**Results for crystals of three elements: mean nearest-neighbour distance and Debye temperature**

The mean nearest-neighbour distance and Debye temperature shown here for 12 crystals of three elements come from PW91 calculations run in VASP.

| crystal | structure | mean nearest-neighbour distance (Å) | elastic Debye temperature (K) |
|---|---|---|---|
| CsCdCl3 | cubic perovskite | 2.88 | 205 |
| SiTeS | I2_12_12_1 | 2.30 | 209 |
| RbCdCl3 | cubic perovskite | 2.86 | 212 |
| KCdCl3 | cubic perovskite | 2.84 | 224 |
| Na3AuO | Pm-3m | 2.50 | 253 |
| AlGa2Sb3 | I-4m2 | 2.69 | 258 |
| ZrPtGe | half-Heusler | 2.69 | 298 |
| Li3AuO | Pm-3m | 2.15 | 327 |
| Nb6AlIr | Pm-3 | 2.66 | 394 |
| ZrHf3N4 | Pm-3m | 2.28 | 526 |
| SiGeO4 | Cmmm | 1.83 | 887 |
| AlB2N3 | I-4m2 | 1.65 | 1365 |

The highest Debye temperature in the table belongs to AlB2N3, at 1365 K, and the lowest Debye temperature belongs to CsCdCl3, at 205 K. There is a general tendency here: the mean nearest-neighbour distance is mostly smaller where the Debye temperature is higher.

AlGa2Sb3 doesn't follow this tendency: its Debye temperature is higher than that of SiTeS (258 K against 209 K), yet its mean nearest-neighbour distance is larger (2.69 Å against 2.30 Å). The mean Debye temperature is 672 K across the 3 crystals that contain aluminium, compared with 349 K across the others.